**Calculated mean nearest-neighbour distance, density and maximum atomic spin moment of crystals that contain scandium**

Here we report calculated mean nearest-neighbour distance, density and maximum atomic spin moment for 8 crystals that contain scandium. All values come from PBE calculations run in Quantum ESPRESSO 7.5. The densities here are likely slightly too low, since PBE usually gives volumes a little larger than measured.

```
crystal            mean nearest-neighbour distance (Å)  density (g/cm³)  max. spin moment of an atom (μB)
ScCoSn (Fmmm)                                   2.6872             6.84                              0.00
Sc2TiBiO6 (R3)                                  2.0557             5.78                              0.16
ScTiFe2O6 (R3)                                  1.9713             4.58                              3.61
Sc2MnFeO6 (R3)                                  1.9886             4.52                              3.47
ScCrO3 (R3c)                                    2.0052             4.48                              2.38
ScFeO3 (R-3)                                    1.9836             4.44                              3.69
Sc2MnSiN4 (P-6m2)                               1.9852             4.03                              3.40
Sc2MnS4 (spinel)                                2.4578             3.04                              4.06
```

Crystals with a larger maximum atomic spin moment tend to have a lower density, though not necessarily without exceptions. ScTiFe2O6 and ScCrO3 run against this pattern. ScTiFe2O6 has the larger maximum atomic spin moment (3.61 μB vs. 2.38 μB), and still its density, 4.58 g/cm³, is higher than the 4.48 g/cm³ found for ScCrO3.